# Density of states near the Fermi level and Fermi velocity of selected crystals of space group P4/mmm

The following table summarizes calculated density of states near the Fermi level and Fermi velocity for 13 crystals of space group P4/mmm. The calculations employed PBEsol as implemented in ABINIT 10.8.3. Prior to these calculations, all structures had been relaxed using PBE. Unlike the other columns, the mean atomic mass is determined by the formula alone and not by the calculations.

```
crystal  DOS within 0.2 eV of the Fermi level (states/eV per atom)  mean atomic mass (u)  mean Fermi velocity (×10⁵ m/s)
NbAu                                                          0.99                144.94                           5.152
RuW                                                           0.99                142.45                           5.993
TaRu                                                          1.01                141.01                           4.799
YHfRu2                                                        0.42                117.38                           6.748
ZnSnTe2                                                       0.60                109.82                           7.075
RuMo                                                          1.08                 98.51                           5.893
TaAlCo2                                                       0.75                 81.45                           3.606
TaNbC2                                                        0.34                 74.47                           8.498
ZnNi                                                          0.31                 62.04                           7.230
FeNi                                                          0.63                 57.27                           4.768
Zr2CN                                                         0.26                 52.12                           7.888
TiNbSi2                                                       0.63                 49.24                           3.736
ZrTiC2                                                        0.16                 40.78                           4.976
```

With some exceptions, the crystals with a higher mean atomic mass also show a higher density of states near the Fermi level. This tendency is not without exceptions. Although TaNbC2 has the higher mean atomic mass (74.47 u against 49.24 u for TiNbSi2), its density of states near the Fermi level of 0.34 states/eV per atom is lower than that of TiNbSi2, 0.63 states/eV per atom. Likewise, YHfRu2 does not follow the trend when compared with TaAlCo2: its mean atomic mass is higher (117.38 u against 81.45 u), whereas its density of states near the Fermi level, at 0.42 states/eV per atom, is lower than the 0.75 states/eV per atom of TaAlCo2. Of all entries, RuMo shows the highest density of states near the Fermi level, 1.08 states/eV per atom, whereas the density of states near the Fermi level of ZrTiC2, 0.16 states/eV per atom, is the lowest. The 3 crystals that contain carbon have a mean density of states near the Fermi level of 0.25 states/eV per atom, compared with 0.74 states/eV per atom for the remaining entries.